The table lists the surface energy and mean nearest-neighbour distance of 11 films with (11-20) faces, which we calculate with PET-OMat-S in UPET.

\begin{tabular}{lrrrr}
\hline
crystal & crystal structure & film & surface energy (J/m²) & mean nearest-neighbour distance (Å) \\
\hline
AlGaAsN(11-20) & R3m & 7.1 Å & 0.10 & 2.039 \\
Mn2TeS(11-20) & R3m & 6.3 Å & 0.29 & 2.413 \\
InAlSb2(11-20) & P3m1 & 8.9 Å & 0.37 & 2.728 \\
CrCuSe2(11-20) & R3m & 7.4 Å & 0.45 & 2.390 \\
AlGa4P5(11-20) & R3m & 5.7 Å & 0.82 & 2.356 \\
CrSb(11-20) & NiAs type & 6.0 Å & 1.09 & 2.693 \\
Al6CoNiCu2(11-20) & P3m1 & 4.0 Å & 1.43 & 2.421 \\
Ti(11-20) & hcp & 8.8 Å & 1.82 & 2.786 \\
GaAlN2(11-20) & P3m1 & 6.3 Å & 1.93 & 1.854 \\
Co2RhRu2(11-20) & R3m & 5.2 Å & 2.47 & 2.452 \\
CrN(11-20) & WC type & 6.6 Å & 2.49 & 1.958 \\
\hline
\end{tabular}

The highest surface energy belongs to CrN(11-20), with 2.49 J/m². At the other end, the surface energy of AlGaAsN(11-20) is lowest, with 0.10 J/m². Across the table, the surface energy does not follow the mean nearest-neighbour distance in any clear way. The surface energy separates Mn2TeS(11-20) (0.29 J/m²) clearly from Al6CoNiCu2(11-20) (1.43 J/m²), even though their values of mean nearest-neighbour distance are nearly equal at 2.413 Å and 2.421 Å.